### Table of transverse speed of sound and elastic constant C44, crystals of the Cu3Au type that contain ruthenium

Below are 8 crystals of the Cu3Au type that contain ruthenium. For each, transverse speed of sound and elastic constant C44 were calculated with r2SCAN, using VASP 6.6.1.

| crystal | transverse speed of sound (km/s) | C44 (GPa) |
|---|---|---|
| Ru3Sb | 2.4 | 89.53 |
| PtRu3 | 3.7 | 243.08 |
| Pd3Ru | 2.7 | 121.11 |
| TaRu3 | 3.1 | 183.18 |
| VRu3 | 3.7 | 192.37 |
| Pt3Ru | 2.4 | 138.11 |
| Ni3Ru | 3.2 | 145.12 |
| GaRu3 | 2.1 | 75.42 |

Sorted by elastic constant C44, the crystals show a mostly rising transverse speed of sound. A crystal with a higher elastic constant C44 usually has a higher transverse speed of sound. TaRu3 does not follow this. Its elastic constant C44 is higher than that of Ni3Ru, 183.18 GPa against 145.12 GPa. Yet its transverse speed of sound is lower: 3.1 km/s against 3.2 km/s. Going down the group, the elastic constant C44 changes direction: Ni3Ru 145.12 GPa, Pd3Ru 121.11 GPa, Pt3Ru 138.11 GPa. The elastic constant C44 is highest for PtRu3 (243.08 GPa) and lowest for GaRu3 (75.42 GPa).